Using PBEsol+D3(BJ) in GPAW 26.7.0, we calculated the minimum direct gaps of 13 crystals that contain silicon, and the results are listed below. Before these calculations, the crystal structures were relaxed with PBEsol. The mean atomic mass is not a calculated result. It follows directly from the formula.

```
crystal    structure  mean atomic mass (u)  minimum direct gap (eV)
SiO2            Imma                 20.03                      6.5
SiO2          P3_221                 20.03                      6.1
Si2CO6          C222                 18.24                      6.1
SiO2          P6_222                 20.03                      6.0
KAlSiO4         P6_3                 22.59                      4.6
Si3N4         P6_3/m                 20.04                      4.3
SiGeN2O           Cc                 28.95                      3.9
Mg2SiGeN4         Pc                 25.67                      3.6
SiC           P6_3mc                 20.05                      3.3
Si3SnO8         P2/m                 27.58                      3.0
ZnSiO3          C2/m                 28.29                      2.8
MgSiO3            Cm                 20.08                      1.7
ZnSiO3            Cm                 28.29                      1.1
```

For minimum direct gap, the extremes are SiO2 (Imma) (6.5 eV), with the largest value, and ZnSiO3 (Cm) (1.1 eV), with the smallest value. There is a general tendency for the mean atomic mass to be lower in crystals whose minimum direct gap is larger. Exceptions exist. For SiGeN2O, the minimum direct gap is 3.9 eV and the mean atomic mass 28.95 u, for MgSiO3 they are 1.7 eV and 20.08 u, so the minimum direct gap of SiGeN2O is larger while its mean atomic mass is higher.